# Computed surface energy, band gap, ionisation energy and electron affinity for films with (001) faces

The table holds 9 films with (001) faces with their surface energy, band gap, ionisation energy and electron affinity, all calculated with PBE using GPAW.

| crystal | crystal structure | film | surface energy (J/m²) | band gap (eV) | ionisation energy (eV) | electron affinity (eV) |
|---|---|---|---|---|---|---|
| ZnSnO3(001) | C2/m | 18.0 Å | 0.6 | 1.25 | 7.576 | 6.32 |
| CaSnO3(001) | Pnma | 8.4 Å | 1.1 | 1.34 | 6.066 | 4.73 |
| MgTa2O6(001) | P4_2/mnm | 18.5 Å | 2.0 | 2.77 | 7.481 | 4.71 |
| Bi2Se3(001) | Pnma | 22.9 Å | 0.2 | 0.99 | 5.383 | 4.39 |
| MgC2(001) | I4/mmm | 8.4 Å | 1.0 | 2.69 | 6.811 | 4.12 |
| ZnAs(001) | Pbca | 7.6 Å | 0.4 | 0.85 | 4.735 | 3.89 |
| Mg2ZnO3(001) | Immm | 4.5 Å | 2.2 | 0.41 | 3.918 | 3.50 |
| MgZnO2(001) | I4_1/amd | 6.5 Å | 0.7 | 1.24 | 4.561 | 3.32 |
| CsGaS2(001) | C2/c | 16.6 Å | 0.4 | 2.66 | 5.247 | 2.58 |

The electron affinity of ZnSnO3(001), 6.32 eV, is the largest electron affinity here, while that of CsGaS2(001), 2.58 eV, is the smallest electron affinity. I see a tendency for the electron affinity to be larger where the ionisation energy is higher. CsGaS2(001) and Mg2ZnO3(001) do not fit the trend: ionisation energy 5.247 eV against 3.918 eV, yet electron affinity 2.58 eV against 3.50 eV, so the electron affinity of CsGaS2(001) is smaller. ZnSnO3(001) and MgTa2O6(001) have nearly the same ionisation energy (7.576 eV and 7.481 eV), but clearly different electron affinities (6.32 eV and 4.71 eV).